Distance to the site's neighbours, change in volume per atom and density of states near the Fermi level across arsenic-doped crystals

The table lists distance to the site's neighbours, change in volume per atom and density of states near the Fermi level for 12 arsenic-doped crystals. All values were calculated with PBE in the unnamed code.

| crystal | crystal structure | defect | mean distance to neighbours (Å) | change in volume (%) | DOS within 0.4 eV of the Fermi level (states/eV per atom) |
|---|---|---|---|---|---|
| ZrCuSi2 | P4/nmm | As-doped, −1% biaxial strain in the (001) plane, cell of 32 atoms | 2.4909 | 0.56 | 0.302 |
| LaIrGe3 | I4mm | As-doped, cell of 25 atoms | 2.4186 | 0.26 | 0.328 |
| Zr3Hf2N5 | R-3m | As-doped, cell of 30 atoms | 2.5493 | 4.51 | 0.334 |
| NiGe | Pnma | As-doped, cell of 32 atoms | 2.4254 | 0.20 | 0.365 |
| ZrTi3Si4 | Cmc2_1 | As-doped, cell of 32 atoms | 2.6428 | 0.40 | 0.418 |
| TiSi | Pnma | As-doped, cell of 32 atoms | 2.6145 | 0.42 | 0.430 |
| ZrPt3Si4 | Pm | As-doped, cell of 32 atoms | 2.7801 | 0.93 | 0.487 |
| AuGe2SbTe5 | P3m1 | As-doped, cell of 36 atoms | 2.7934 | −0.77 | 0.505 |
| TiPt3Si4 | Pm | As-doped, cell of 32 atoms | 2.7017 | 0.93 | 0.513 |
| Ti7PtSi8 | Pm | As-doped, cell of 32 atoms | 2.6598 | 0.98 | 0.581 |
| Co3Ge2 | P-6m2 | As-doped, cell of 30 atoms | 2.5070 | 0.05 | 1.036 |
| La4BiSb | I4mm | As-doped, cell of 30 atoms | 3.2974 | −1.20 | 1.202 |

Density of states near the Fermi level and distance to the site's neighbours tend to go together. Where the density of states near the Fermi level is higher, the distance to the site's neighbours is usually larger too. Compare As-doped Co3Ge2 with As-doped ZrPt3Si4. As-doped Co3Ge2 has the higher density of states near the Fermi level: 1.036 states/eV per atom against 0.487 states/eV per atom. Its distance to the site's neighbours is smaller, though: 2.5070 Å against 2.7801 Å. As-doped La4BiSb has the highest density of states near the Fermi level, at 1.202 states/eV per atom. As-doped ZrCuSi2 has the lowest, at 0.302 states/eV per atom.